For this part of the work we calculated the lattice parameter c and volume per atom of 9 crystals of the NiAs type, using PBE as implemented in SIESTA, and the results are collected in the table below. Unlike the other columns, the mean atomic mass was not calculated but taken from the formula of each crystal.

\begin{tabular}{lrrr}
\hline
crystal & mean atomic mass (u) & c (Å) & volume per atom (Å³) \\
\hline
NiS & 45 & 5.238 & 13.46 \\
NiSe & 69 & 5.197 & 15.49 \\
NiTe & 93 & 5.332 & 18.97 \\
MnSe & 67 & 6.223 & 19.41 \\
GaAs & 72 & 6.454 & 20.22 \\
ZrSi & 60 & 6.841 & 20.72 \\
MgSe & 52 & 6.503 & 21.50 \\
MnTe & 91 & 6.560 & 24.28 \\
CdTe & 120 & 7.176 & 29.45 \\
\hline
\end{tabular}

Of all the entries, CdTe shows the largest volume per atom, namely 29.45 Å³, and NiS the smallest, namely 13.46 Å³. As the volume per atom becomes larger, the lattice parameter c generally becomes larger as well, though a few crystals may depart from this pattern. The comparison between NiSe and NiS runs the other way. Although the volume per atom of NiSe is larger, at 15.49 Å³ against 13.46 Å³, its lattice parameter c is smaller, at 5.197 Å against 5.238 Å. Taking the mean volume per atom separately, we obtain 15.97 Å³ for the 3 crystals that contain nickel and 22.60 Å³ for all others. The values NiS 13.46 Å³, NiSe 15.49 Å³, NiTe 18.97 Å³ show the volume per atom rising with every step down the group of the one element that changes.